# Table: densities of states near the Fermi level for crystals that contain gallium

For 8 crystals that contain gallium, the table gives the densities of states near the Fermi level. The calculations used PW91 as implemented in SIESTA 5.4.2. Keep in mind where the structures come from. They were relaxed earlier with PBEsol. The mean atomic mass is not a calculated result. It follows directly from the formula.

```
crystal,structure,DOS within 0.2 eV of the Fermi level (states/eV per atom),mean atomic mass (u)
Zr3Ga2,P4/mbm,1.05,82.6
MnGaCo2,Heusler,0.57,60.6
GaW3C,Pm-3m,0.54,126.7
V2AlGaO6,R3,0.53,29.5
Ga3W2,P4/m,0.48,115.4
GaCuO2,P3m1,0.39,41.3
Ta3Ga2,P4/mbm,0.33,136.5
Ga2AsN,P3m1,0.14,57.1
```

Now compare mean atomic mass and density of states near the Fermi level. In this table there is no clear relation between them.